### Crystals of three elements: volume per atom and density

We calculated the volume per atom and density of 10 crystals of three elements. The method was PBEsol, and the program was GPAW 26.7.0. The mean atomic mass in the table comes from the formula alone. No calculation was needed for it.

| crystal | structure | volume per atom (Å³) | mean atomic mass (u) | density (g/cm³) |
|---|---|---|---|---|
| Zr3Hf5N8 | Cm | 11.552 | 79.9 | 11.484 |
| ZrNF | P4_2/mmc | 11.345 | 41.4 | 6.061 |
| BaSrAu10 | P6/mmm | 21.368 | 182.9 | 14.212 |
| BaB2H2 | P-3m1 | 11.038 | 32.2 | 4.843 |
| CaAl2S4 | spinel | 20.754 | 31.8 | 2.541 |
| IrMoGe | P4/nmm | 15.365 | 120.3 | 12.998 |
| WSiGe | Cm | 14.171 | 94.9 | 11.115 |
| Hf8Si7Ge | C2/m | 17.328 | 106.1 | 10.165 |
| Ta5Nb5Ge6 | Cm | 16.377 | 112.8 | 11.439 |
| TiMoC | I-4m2 | 12.635 | 51.9 | 6.827 |

Of all crystals listed, BaSrAu10 has the highest density (14.212 g/cm³). CaAl2S4 has the lowest density (2.541 g/cm³). The mean atomic mass generally increases with the density. This holds for most, though not necessarily all, of the crystals. The trend does not hold for Zr3Hf5N8 and Hf8Si7Ge. Zr3Hf5N8 has a higher density than Hf8Si7Ge (11.484 g/cm³ and 10.165 g/cm³). Its mean atomic mass of 79.9 u is still lower than the 106.1 u of Hf8Si7Ge. Despite heavier atoms, Hf8Si7Ge is less dense than Zr3Hf5N8. The larger volume per atom of Hf8Si7Ge is the cause. It amounts to 17.328 Å³, against 11.552 Å³ for Zr3Hf5N8, and density is mean atomic mass over volume per atom. Of the crystals listed, 4 contain germanium. These have a mean density of 11.429 g/cm³, compared with 7.661 g/cm³ for the remainder.